The table holds calculated minimum optical phonon frequency, transverse speed of sound, Poisson's ratio and longitudinal speed of sound for 12 crystals of four elements. The method was MACE-MPA-0, and the program was MACE 0.3.16.

| crystal | structure | min. optical phonon at Γ (cm⁻¹) | transverse speed of sound (km/s) | Poisson's ratio | longitudinal speed of sound (km/s) |
|---|---|---|---|---|---|
| Zn2Cd2HgS5 | R3m | 22.43 | 1.94 | 0.347 | 4.01 |
| Zr2HfVS8 | C2/m | 12.36 | 2.27 | 0.275 | 4.07 |
| Li2MnSnS4 | I-42m | 100.44 | 2.41 | 0.315 | 4.63 |
| Li4FeCuO4 | P2/m | 96.64 | 3.49 | 0.265 | 6.16 |
| Ti3PdSi2Ge2 | Pm | 69.57 | 2.42 | 0.352 | 5.07 |
| MnCu2PbS4 | I-42m | 47.95 | 1.31 | 0.424 | 3.63 |
| Ge4TeSeS2 | C2/m | -75.91 | 2.43 | 0.277 | 4.38 |
| Cd6TeSe3S2 | P3m1 | 20.22 | 1.61 | 0.352 | 3.37 |
| Y2PTe2O | P-3m1 | 66.47 | 2.32 | 0.308 | 4.40 |
| Ba3Hf2SnO9 | P4/mmm | 66.72 | 3.44 | 0.245 | 5.93 |
| La2Si3N4O3 | P-42_1m | 74.21 | 4.06 | 0.280 | 7.35 |
| LuSc3AlN5 | R3m | 105.79 | 4.92 | 0.213 | 8.15 |

Sort the crystals by minimum optical phonon frequency. The longitudinal speed of sound then mostly grows as well. So a higher minimum optical phonon frequency tends to mean a higher longitudinal speed of sound. MnCu2PbS4 has a higher minimum optical phonon frequency than Ge4TeSeS2 (47.95 cm⁻¹ against -75.91 cm⁻¹). Yet its longitudinal speed of sound is lower: 3.63 km/s against 4.38 km/s.

Look at the signs in the table. A negative frequency here is really an imaginary one. An imaginary frequency means that the structure is not stable in this form.